## Outward shift of the neighbours and maximum atomic spin moment calculated for point defects in crystals that contain nickel

For 9 point defects in crystals that contain nickel, the outward shift of the neighbours and maximum atomic spin moment were calculated with PBEsol, using VASP. The results are given in the table below.

```
crystal     crystal structure                                                      defect  mean outward shift of neighbours (Å)  max. spin moment of an atom (μB)
Al5NiW2                P4/mmm  Al-on-W antisite (next to 8 Al and 4 Ni), cell of 32 atoms                                 -0.01                             0.000
Ti2AlNi2Sb                R3m                                Al vacancy, cell of 23 atoms                                  0.05                             0.126
NiCu                   P4/nmm                         Cu-on-Ni antisite, cell of 32 atoms                                  0.01                             0.385
Ni6SiGe                P4/mmm                         Ni-on-Ge antisite, cell of 32 atoms                                 -0.01                             0.596
VNiSi            half-Heusler                         Ni-on-Si antisite, cell of 24 atoms                                  0.09                             0.871
CdNiO2                   R-3m                         Cd-on-Ni antisite, cell of 28 atoms                                  0.16                             1.492
CoNiPt                   I4mm                         Ni-on-Co antisite, cell of 27 atoms                                  0.02                             1.828
Fe6NiPt                P4/mmm                         Pt-on-Ni antisite, cell of 32 atoms                                  0.07                             2.700
Cr2CoNiSb2                R3m                                Co vacancy, cell of 23 atoms                                 -0.08                             3.024
```

Of the crystals in the table, the Co vacancy in Cr2CoNiSb2 has the largest maximum atomic spin moment, at 3.024 μB, and the Al-on-W antisite in Al5NiW2 has the smallest, at 0.000 μB. In this table, the outward shift of the neighbours and the maximum atomic spin moment show no clear relation to each other.